# Calculated band gap and formation energy for crystals of space group Cmcm that contain sulfur

We calculated the band gap and formation energy of 7 crystals of space group Cmcm that contain sulfur with PBE, using CP2K 2026.2. The table collects the results. Mean atomic mass comes straight from the formula, not from the calculations.

```
crystal     band gap (eV)  mean atomic mass (u)  formation energy (eV/atom)
Ga2Tl2Te3S            0.5                120.38                     -0.4397
KZrAuS3               0.7                 70.58                     -1.1213
CaIrS3                0.0                 65.70                     -0.9597
CaIrS2O               0.0                 62.48                     -1.1137
KZrAgS3               0.9                 55.73                     -1.1591
KLiZrS3               1.4                 38.91                     -1.5105
CdSO4                 2.7                 34.74                     -1.2655
```

Crystals with a higher mean atomic mass mostly have a higher formation energy too. Compare KZrAuS3 and CaIrS3. The mean atomic mass of KZrAuS3 is higher, 70.58 u against 65.70 u, but its formation energy is lower: -1.1213 eV/atom against -0.9597 eV/atom. Averaged over the 3 crystals that contain potassium, the formation energy is -1.2636 eV/atom. Over the remaining ones it is -0.9446 eV/atom. The formation energy ranges from -1.5105 eV/atom for KLiZrS3 up to -0.4397 eV/atom for Ga2Tl2Te3S. Some of these crystals exist only on paper, and calculations like these do not tell whether all of them can be made.